We report the band gaps of 10 crystals that contain calcium. The values were obtained from G0W0@PBE calculations in ABINIT 10.8.3. All structures were first relaxed with PBE, a method other than the one used here. The calculations do not provide the mean atomic mass. It is obtained from the formula of each crystal.

| crystal | band gap (eV) | mean atomic mass (u) |
|---|---|---|
| CaGaSnH (P3m1) | 0.576 | 57 |
| CaMg2Bi2 (P-3m1) | 0.962 | 101 |
| CaZn2N2 (P-3m1) | 1.016 | 40 |
| K2Ca2BiAs (P4mm) | 1.294 | 74 |
| CaTe (rock salt) | 2.970 | 84 |
| CaS (rock salt) | 4.258 | 36 |
| CaHBr (P6_3/mmc) | 5.343 | 40 |
| CaHCl (P6_3/mmc) | 6.171 | 26 |
| CaCl2 (rutile) | 8.204 | 37 |
| CaF2 (fluorite) | 10.407 | 26 |

In most cases, the crystals with the higher mean atomic mass have the smaller band gap. CaTe and CaGaSnH run against this tendency. CaTe has the higher mean atomic mass of the two (84 u against 57 u), yet its band gap is larger (2.970 eV against 0.576 eV). Across the table, the band gap spans from 0.576 eV for CaGaSnH up to 10.407 eV for CaF2.